# Computed density of states near the Fermi level and substitution energy for a set of germanium-doped crystals

Each row gives the density of states near the Fermi level and substitution energy of one of 14 germanium-doped crystals, as calculated with PBEsol in Quantum ESPRESSO 7.5.

```
crystal    crystal structure                      defect  DOS within 0.4 eV of the Fermi level (states/eV per atom)  substitution energy (eV)
CaFe2As2              I4/mmm  Ge-doped, cell of 25 atoms                                                      0.656                     0.408
AlNi               CsCl type  Ge-doped, cell of 32 atoms                                                      0.417                     0.865
TiMo3C2N2              P-3m1  Ge-doped, cell of 32 atoms                                                      0.358                     3.328
ZrCuSi2               P4/nmm  Ge-doped, cell of 32 atoms                                                      0.344                     0.083
NbSi2                 I4/mmm  Ge-doped, cell of 27 atoms                                                      0.341                     0.369
Ta2AlC              P6_3/mmc  Ge-doped, cell of 32 atoms                                                      0.337                     0.281
SnP                rock salt  Ge-doped, cell of 32 atoms                                                      0.335                     0.425
Al3Cu                  P-3m1  Ge-doped, cell of 36 atoms                                                      0.321                     0.405
Al3Cu2Ir                Cmmm  Ge-doped, cell of 24 atoms                                                      0.277                     1.461
NiPdSi                  Amm2  Ge-doped, cell of 27 atoms                                                      0.274                     0.784
Sb                      R-3m  Ge-doped, cell of 32 atoms                                                      0.258                     0.247
Pt2MoSi3              Pmc2_1  Ge-doped, cell of 24 atoms                                                      0.220                     0.580
AlGaPN                    Pm  Ge-doped, cell of 32 atoms                                                      0.126                     2.087
ScBS3                  I-4m2  Ge-doped, cell of 25 atoms                                                      0.109                    −1.116
```

The highest substitution energy in the table belongs to Ge-doped TiMo3C2N2 (3.328 eV), the lowest to Ge-doped ScBS3 (−1.116 eV). No clear link between substitution energy and density of states near the Fermi level appears here. Ge-doped CaFe2As2 (substitution energy 0.408 eV) and Ge-doped Al3Cu (substitution energy 0.405 eV) are close in substitution energy but differ clearly in density of states near the Fermi level, 0.656 states/eV per atom against 0.321 states/eV per atom. Convention: defects are neutral, and the reference for added or removed atoms is the pure elements.